Calculations with r2SCAN in GPAW supply the mean nearest-neighbour distance and density of 10 crystals of space group Cmmm, and the table collects the results.

| crystal | mean nearest-neighbour distance (Å) | density (g/cm³) |
|---|---|---|
| Na2PbPBr | 2.8211 | 4.18 |
| ZrTiN2 | 2.1633 | 6.40 |
| Rb2PbPBr | 3.0422 | 4.17 |
| TiTaAl6 | 2.7021 | 5.17 |
| K2PbPBr | 2.9828 | 3.72 |
| IrRu3O8 | 1.9360 | 8.30 |
| Al4Sb3As | 2.8836 | 5.45 |
| Cs2PbPBr | 3.1156 | 4.45 |
| TaW4Mo3 | 2.7339 | 15.53 |
| Al2Mo | 2.6162 | 5.51 |

If we order the crystals by density, we see that those with a higher density mostly have a smaller mean nearest-neighbour distance, though not in every case. A counterexample is provided by Cs2PbPBr, whose density of 4.45 g/cm³ is higher than the 3.72 g/cm³ of K2PbPBr, while its mean nearest-neighbour distance (3.1156 Å) is nevertheless larger than the 2.9828 Å of K2PbPBr. Along Na2PbPBr 4.18 g/cm³, K2PbPBr 3.72 g/cm³, Rb2PbPBr 4.17 g/cm³, Cs2PbPBr 4.45 g/cm³, where only one element changes down its group, the density changes direction along the way rather than moving steadily. Averaged over the 4 crystals that contain phosphorus, the density comes to 4.13 g/cm³. The remaining crystals give a mean of 7.73 g/cm³. TaW4Mo3 stands out with a density of 15.53 g/cm³, the highest in the table, while the density of K2PbPBr, at 3.72 g/cm³, is the lowest.